## Crystals of space group P-3m1 and their elastic constant C12, shear modulus and density

The table below lists elastic constant C12, shear modulus and density for 12 crystals of space group P-3m1, all calculated with PBEsol in the unnamed plane-wave code.

| crystal | C12 (GPa) | shear modulus (GPa) | density (g/cm³) |
|---|---|---|---|
| Zr2TaC2N | 138.83 | 191 | 9.43 |
| ZrTiC2 | 130.00 | 170 | 5.98 |
| TiNbN2 | 193.71 | 166 | 7.09 |
| Ba3HfTi2O9 | 102.08 | 111 | 7.02 |
| Ba2Ti3PbO9 | 110.81 | 109 | 6.89 |
| AlGa2Co2 | 108.09 | 77 | 7.13 |
| BaCd2P2 | 33.30 | 35 | 5.71 |
| PdPtTe4 | 51.73 | 33 | 9.32 |
| CuAu5Sn6 | 83.62 | 25 | 11.19 |
| MgCdSe2 | 52.38 | 22 | 5.69 |
| Cs5RbCl6 | 8.75 | 7 | 3.33 |
| Cs5RbI6 | 5.69 | 5 | 3.84 |

A higher elastic constant C12 goes, on the whole, with a higher shear modulus. Against the trend, CuAu5Sn6 combines a higher elastic constant C12 than BaCd2P2 (83.62 GPa versus 33.30 GPa) with a lower shear modulus (25 GPa versus 35 GPa). A mean shear modulus of 139 GPa holds for the 4 crystals that contain titanium. For the remaining crystals it is 49 GPa.